### Table of minimum direct gap and layer spacing for sheets that contain oxygen

Recorded below are the minimum direct gap and layer spacing of 6 sheets that contain oxygen. Every value was calculated with optB88-vdW using CP2K 2026.2.

| crystal | form | minimum direct gap (eV) | layer spacing (Å) |
|---|---|---|---|
| Nb2O5 | 2 layers | 2.69 | 7.014 |
| LiH2NO3 | 2 layers | 2.63 | 7.155 |
| Bi4BrCl3O4 | 2 layers | 2.42 | 7.727 |
| CdH2O2 | 4 layers | 1.87 | 4.597 |
| Ti2CO2 | 2 layers | 1.06 | 6.002 |
| WMoBr4O4 | 2 layers | 0.79 | 8.524 |

Between minimum direct gap and layer spacing the table reveals no consistent trend. The layer spacing ranges from 4.597 Å for CdH2O2 to 8.524 Å for WMoBr4O4.